We calculate the change in volume per atom and substitution energy of 12 niobium-doped crystals with SevenNet-l3i5, using SevenNet 0.13.0, and collect the results in the table below.

| crystal | crystal structure | defect | change in volume (%) | substitution energy (eV) |
|---|---|---|---|---|
| TiAl | C2/m | Nb-doped, cell of 36 atoms | 0.14 | 0.122 |
| CoSi | P2_13 | Nb-doped, cell of 32 atoms | 3.18 | 1.534 |
| CrSi2 | P6_222 | Nb-doped, cell of 27 atoms | 3.55 | 0.357 |
| TiGe2SnO6 | R3m | Nb-doped, cell of 40 atoms | 1.77 | 1.356 |
| Sr2ZrTiO6 | I4/m | Nb-doped, cell of 40 atoms | -0.45 | 2.038 |
| TiN | rock salt | Nb-doped, cell of 32 atoms | 0.93 | 1.686 |
| VMoB4 | Pmmm | Nb-doped, cell of 24 atoms | 2.42 | 0.214 |
| Ge3N4 | P31c | Nb-doped, cell of 28 atoms | 2.87 | -0.427 |
| Ti2CuAg | P4mm | Nb-doped, cell of 32 atoms | 0.44 | 0.355 |
| Ta2WMoN4 | P-6m2 | Nb-doped, cell of 32 atoms | -0.13 | -2.081 |
| TaCo6W | P4/mmm | Nb-doped, cell of 32 atoms | 0.31 | -0.492 |
| TiSi2 | Fddd | Nb-doped, cell of 36 atoms | 0.42 | 0.092 |

- The change in volume per atom and the substitution energy show no clear relation in this table.
- Averaged over the 6 crystals that contain titanium, the substitution energy comes to 0.942 eV. The other crystals give a mean of -0.149 eV.
- The substitution energy is highest for Nb-doped Sr2ZrTiO6, at 2.038 eV, and lowest for Nb-doped Ta2WMoN4, at -2.081 eV.

The defect energies assume neutral defects and atoms exchanged with the pure elements.